Computed ionisation energy and band gap of sheets that contain tellurium

We report the ionisation energy and band gap of 16 sheets that contain tellurium. All values were obtained from r2SCAN+rVV10 calculations performed with VASP. All calculations were performed on structures previously relaxed at the PBE+D3(BJ) level.

| crystal | form | ionisation energy (eV) | band gap (eV) |
|---|---|---|---|
| MnBiSbTe4 | 2 layers | 4.53 | 0.55 |
| MnBi2Te4 | parallel, Te over Bi | 4.81 | 0.71 |
| As2Te3 | 3 layers | 4.88 | 0.58 |
| MoTe2 | turned 180°, Te over a hollow | 5.00 | 1.14 |
| Bi2Sb2Te5Se | 2 layers | 5.02 | 0.52 |
| GaTe | turned 180°, Te over a hollow | 5.03 | 1.12 |
| Bi2SbAsTe5Se | single layer | 5.19 | 0.72 |
| Bi2Te2S | 2 layers | 5.28 | 0.77 |
| BiSb3Te2Se4 | 2 layers | 5.36 | 0.68 |
| Bi5SbTe8Se | single layer | 5.41 | 1.05 |
| MnBi2Te2Se2 | 2 layers | 5.44 | 1.12 |
| InTe | turned 180°, Te over Te | 5.44 | 1.57 |
| Bi3SbTe6 | single layer | 5.45 | 1.19 |
| Bi2Te3 | single layer | 5.60 | 1.36 |
| GaInTe2 | single layer | 5.65 | 1.78 |
| Bi2TeSe2 | single layer | 6.19 | 1.52 |

The ionisation energy generally follows the band gap, being higher in crystals whose band gap is larger. One departure from the trend concerns MoTe2 and BiSb3Te2Se4: the band gap of MoTe2 is larger (1.14 eV versus 0.68 eV), yet its ionisation energy (5.00 eV) is lower than that of BiSb3Te2Se4 (5.36 eV). Likewise, MnBi2Te4 does not follow the trend when compared with Bi2Sb2Te5Se: its band gap is larger (0.71 eV against 0.52 eV), whereas its ionisation energy, at 4.81 eV, is lower than the 5.02 eV of Bi2Sb2Te5Se.